The table gives change in volume per atom and substitution energy of 13 point defects in crystals that contain aluminium. These are calculated values, obtained with PBE in VASP.

| crystal | crystal structure | defect | change in volume (%) | substitution energy (eV) |
|---|---|---|---|---|
| MgAl2O4 | Imma | Zn-doped, cell of 28 atoms | 2.0 | 5.8 |
| AlAgO2 | R-3m | In-doped, cell of 28 atoms | 4.5 | 4.3 |
| GaAlN2 | R3m | P-doped, cell of 28 atoms | 4.8 | 2.5 |
| RbLaAl2As2 | Pm | Pb-doped, cell of 24 atoms | 1.1 | 1.5 |
| Al4Ga4Sb5As3 | Cm | Hg-doped, cell of 32 atoms | 0.8 | 0.9 |
| GaAl3As4 | P2/m | Si-doped, cell of 32 atoms | -0.1 | 0.8 |
| Al8Cu2PtIr | C222 | Sn-doped, cell of 36 atoms | 1.4 | 0.7 |
| Al8CoCuRu2 | P4/mmm | Fe-doped, cell of 48 atoms | -0.8 | 0.5 |
| AlInP2 | R3m | Zn-doped, cell of 28 atoms | -2.0 | 0.5 |
| AlGa3Sb4 | P3m1 | Ge-doped, cell of 32 atoms | -1.7 | 0.5 |
| AlGa5Sb6 | Cm | Mg-doped, cell of 24 atoms | 0.7 | 0.3 |
| Al5CuWMo | P4/mmm | Ti-doped, cell of 32 atoms | 0.7 | 0.0 |
| TiTaAl6 | Cmmm | Mo-doped, cell of 32 atoms | -0.8 | 0.0 |

The trend is positive. Crystals whose change in volume per atom is larger usually show a higher substitution energy. Ti-doped Al5CuWMo and Zn-doped AlInP2 go against this. Ti-doped Al5CuWMo has the larger change in volume per atom (0.7 % against -2.0 %), yet its substitution energy is lower: 0.0 eV against 0.5 eV. Note on defects: neutral charge, with atoms exchanged with the pure elements.